## Minimum direct gaps for crystals of space group P4/mbm

For 8 crystals of space group P4/mbm, the minimum direct gaps were calculated in Quantum ESPRESSO at the rSCAN level and are listed in the table. All calculations start from structures relaxed with r2SCAN. The mean atomic mass is not a calculated result. It follows from the formula.

```
crystal  mean atomic mass (u)  minimum direct gap (eV)
K3SiH7                   13.9                     3.45
KBaI3                   111.4                     3.84
Rb3SiH7                  26.5                     3.44
KSrI3                   101.5                     4.02
K3SiF7                   25.3                     7.07
K3SiBr7                  64.1                     2.17
Cs3PtF5                  76.5                     3.30
Cs3PdF5                  66.7                     2.62
```

We see no clear link between the minimum direct gap and the mean atomic mass among these crystals. The minimum direct gap is largest for K3SiF7 and smallest for K3SiBr7, with values of 7.07 eV and 2.17 eV.